Consider the following 10 crystals of space group C2/m that contain nitrogen. Their volume per atom and density were calculated using MACE 0.3.16 at the MACE-MPA-0 level, and the results are given in the table. We should add that the mean atomic mass comes from the formula of each crystal rather than from the calculations.

```
crystal    volume per atom (Å³)  density (g/cm³)  mean atomic mass (u)
W5Mo3N8                   9.931             13.8                 82.44
Hf2CrN3                  10.686             11.7                 75.17
Zr4Hf3N7                 11.996              9.9                 71.32
Hf2V2CN3                 10.595             10.0                 64.11
Zr5HfN6                  12.146              8.2                 59.89
ZrTiNb2N4                11.003              7.2                 47.62
ScInN2                   12.207              6.4                 46.95
Zr2N2O                   12.582              6.0                 45.29
YSc2InN4                 12.663              5.7                 43.71
ScAl3N4                  10.779              3.5                 22.74
```

At one end of the range of volumes per atom stands YSc2InN4, with 12.663 Å³. At the other end is W5Mo3N8, with 9.931 Å³. As a general tendency, where the density is higher, the volume per atom is smaller. Compare Zr5HfN6 with ScAl3N4: Zr5HfN6 has the higher density, 8.2 g/cm³ as against 3.5 g/cm³, and yet its volume per atom (12.146 Å³) is larger than that of ScAl3N4 (10.779 Å³). The atoms of Zr5HfN6 are heavier on average than those of ScAl3N4, at 59.89 u against 22.74 u. Since density is the mean atomic mass divided by the volume per atom, that is the whole reason Zr5HfN6 is the denser, even though its volume per atom is larger.